**Volume per atom and density computed for a set of crystals that contain tungsten**

This table collects calculated volume per atom and density for 14 crystals that contain tungsten, obtained with PBE in VASP.

```
crystal,structure,volume per atom (Å³),density (g/cm³)
TaCoW,P3m1,15.3,15.313
Zr2V2WMo,C2/m,17.5,8.896
TiW,Cmme,16.5,11.634
WO3,P-42_1m,14.3,6.708
TiNbW2O8,Cmmm,11.4,7.729
WMo,Cmme,16.0,14.526
TiTaW2Si4,Pmm2,15.3,9.646
Zr3WMo2N6,P3m1,11.3,9.000
TiV2WSe8,C2/m,20.4,6.557
Hf2WSiO8,P2,10.9,8.815
W2SiGeTe8,Pmmm,29.2,7.062
TaNbWSi6,I4mm,14.4,8.033
TaW3,Fm-3m,16.5,18.373
ZnWO3,C2/m,11.7,8.403
```

- The density ranges from 6.557 g/cm³ for TiV2WSe8 to 18.373 g/cm³ for TaW3.
- The table shows no clear relation between the volume per atom and the density.
- We obtain the density by dividing the mean atomic mass by the volume per atom. The mass is given in u and the volume in Å³. The result is multiplied by 1.6605 to give g/cm³.
- The 4 crystals that contain tantalum have a mean density of 12.841 g/cm³. The others have a mean density of 8.933 g/cm³.